Computed volume per atom, effective electron mass and density of selected crystals of space group Pna2_1

The table lists the volume per atom, effective electron mass and density of 13 crystals of space group Pna2_1, calculated with r2SCAN in VASP.

```
crystal  volume per atom (Å³)  electron mass (mₑ)  density (g/cm³)
ZnSnN2                 13.511                0.07              6.5
ZnGeN2                 11.389                0.19              6.1
InAlN2                 12.728                0.22              5.5
ZnSiN2                 10.293                0.34              4.9
MgGeSb2                31.528                0.36              4.5
MgGeN2                 11.734                0.26              4.4
MnSiN2                 10.715                2.78              4.3
LiGaO2                 10.774                0.42              4.2
LiGaSe2                23.413                0.30              4.2
CdP2                   23.347                0.51              4.1
Al2O3                   8.966                0.39              3.8
ZnCl2                  25.242                0.45              3.0
MgCl2                  28.247                0.45              1.9
```

- The largest effective electron mass in the table is found for MnSiN2 (2.78 mₑ), the smallest for ZnSnN2 (0.07 mₑ).
- A higher density mostly goes with a smaller effective electron mass.
- The tendency does not hold for MnSiN2 compared with Al2O3. With density values of 4.3 g/cm³ and 3.8 g/cm³, their effective electron masses are 2.78 mₑ and 0.39 mₑ, so the effective electron mass of MnSiN2 is larger.
- A steady decrease of the effective electron mass is seen when one element is replaced by the next in its group: ZnSiN2 0.34 mₑ, ZnGeN2 0.19 mₑ, ZnSnN2 0.07 mₑ.